For 13 crystals of space group R-3m, the table shows the shear modulus, Debye temperature and minimum optical phonon frequency. These were obtained from EAM calculations in LAMMPS 22 Jul 2025.

| crystal | shear modulus (GPa) | elastic Debye temperature (K) | min. optical phonon at Γ (cm⁻¹) |
|---|---|---|---|
| Cu6Au | 25.4 | 221.9 | 30.1 |
| Cu3Pb | 27.5 | 217.2 | 34.3 |
| Ag2Au5 | 30.9 | 177.7 | 23.7 |
| Ag3Au2 | 33.1 | 200.4 | 32.2 |
| Ni3Au | 40.6 | 262.4 | 55.1 |
| Cu4Pt | 40.8 | 266.3 | 47.2 |
| Fe2NiPt | 42.7 | 269.4 | 55.7 |
| Fe2CoNi | 47.4 | 353.8 | 80.7 |
| Al5Ni2 | 49.4 | 469.0 | 66.6 |
| CoNi2Pt | 59.5 | 314.2 | 65.9 |
| Co2NiCu | 67.8 | 411.4 | 91.6 |
| Co2Ni4Pd | 68.5 | 398.4 | 53.7 |
| Co2Ni2Cu | 71.4 | 422.3 | 77.8 |

Of all crystals in the table, Co2Ni2Cu has the highest shear modulus, at 71.4 GPa. The lowest shear modulus belongs to Cu6Au, at 25.4 GPa. Most crystals with a higher shear modulus also have a higher Debye temperature. The rule is not strict. Co2Ni4Pd does not fit the pattern when set beside Al5Ni2. Its shear modulus is higher (68.5 GPa against 49.4 GPa). Its Debye temperature is lower (398.4 K against 469.0 K). Ag2Au5 and Cu6Au also depart from the trend. With 30.9 GPa, Ag2Au5 has a higher shear modulus than Cu6Au, which has 25.4 GPa. The Debye temperature of Ag2Au5 (177.7 K) is still lower than the Debye temperature of Cu6Au (221.9 K). The shear modulus averages 62.9 GPa over the 5 crystals that contain cobalt. Over the rest it averages 36.3 GPa.